Results on formation energy, volume per atom and density for crystals that contain sulfur

For 14 crystals that contain sulfur, formation energy, volume per atom and density were calculated with UPET 0.3.1 at the PET-OMat-S level, and the results are collected below. Mean atomic masses were taken from the formulas, not from the calculations.

| crystal | mean atomic mass (u) | formation energy (eV/atom) | volume per atom (Å³) | density (g/cm³) |
|---|---|---|---|---|
| Na5LiS3 (Imm2) | 24.23 | −1.10 | 22.4 | 1.8 |
| Na12Zn2SeS7 (P3m1) | 32.27 | −1.05 | 22.3 | 2.4 |
| Mg2TeS (P3m1) | 52.07 | −1.09 | 28.4 | 3.0 |
| MgZn4S5 (Imm2) | 44.61 | −0.93 | 20.8 | 3.6 |
| CaTi2PbS6 (P4/mmm) | 53.54 | −1.06 | 21.5 | 4.1 |
| Mn2ZnS4 (spinel) | 43.36 | −0.63 | 16.9 | 4.3 |
| Zn2SeS (R3m) | 60.45 | −0.75 | 21.9 | 4.6 |
| MnS (rock salt) | 43.50 | −0.53 | 15.4 | 4.7 |
| Na2LiBi3S6 (C2/m) | 72.68 | −0.74 | 23.6 | 5.1 |
| Cd3TeSeS (Cm) | 95.98 | −0.56 | 30.6 | 5.2 |
| Se7S (I4/mmm) | 73.11 | 0.25 | 22.0 | 5.5 |
| LaBiS3 (P3m1) | 88.81 | −1.20 | 26.5 | 5.6 |
| CuBiS2 (R-3m) | 84.16 | −0.16 | 20.0 | 7.0 |
| Hg5TeSe2S2 (R3m) | 135.26 | −0.14 | 30.4 | 7.4 |

- Crystals with a higher density mostly have a higher mean atomic mass as well, though not in every case.
- Against this trend, Mn2ZnS4 has a higher density than Mg2TeS (4.3 g/cm³ and 3.0 g/cm³), but its mean atomic mass of 43.36 u is lower than the 52.07 u of Mg2TeS.
- Since density is mean atomic mass divided by volume per atom, the larger volume per atom of Mg2TeS (28.4 Å³ against 16.9 Å³ for Mn2ZnS4) makes it the less dense of the two, despite its heavier atoms.
- Averaged over the 3 crystals that contain sodium, the density is 3.1 g/cm³, compared with 5.0 g/cm³ for all others.